## Crystals that contain calcium: maximum atomic spin moment and volume per atom

Below you'll find 8 crystals that contain calcium with their maximum atomic spin moment and volume per atom. These are calculated values. The method was PBE+U, run in VASP 6.6.1. The mean atomic mass is not a result of the calculations. It follows from the formula.

```
crystal      structure  max. spin moment of an atom (μB)  mean atomic mass (u)  volume per atom (Å³)
Ca2MgV2O7       Cmc2_1                              0.97                  26.5                 11.54
Ca2AlNiO5         Ima2                              1.49                  27.3                 11.96
NaCaNi2F7         Imma                              1.84                  28.5                 12.73
Ca2CoGe2O7     P-42_1m                              2.69                  33.0                 14.14
Sr2CaMn2O7        Cmcm                              3.00                  36.4                 12.25
BaCa2Mn2O7        Cmcm                              3.02                  36.6                 12.20
CaMn5O8             C2                              4.57                  31.6                 12.38
Ba3CaMn4F16         Cm                              4.67                  40.7                 16.19
```

- Crystals with a larger maximum atomic spin moment mostly have a higher mean atomic mass as well. It is a tendency, not a strict rule.
- Against this, CaMn5O8 has a larger maximum atomic spin moment than Sr2CaMn2O7 (4.57 μB against 3.00 μB). Its mean atomic mass, 31.6 u, is lower than that of Sr2CaMn2O7, 36.4 u.
- The largest maximum atomic spin moment belongs to Ba3CaMn4F16, with 4.67 μB. The smallest belongs to Ca2MgV2O7, with 0.97 μB.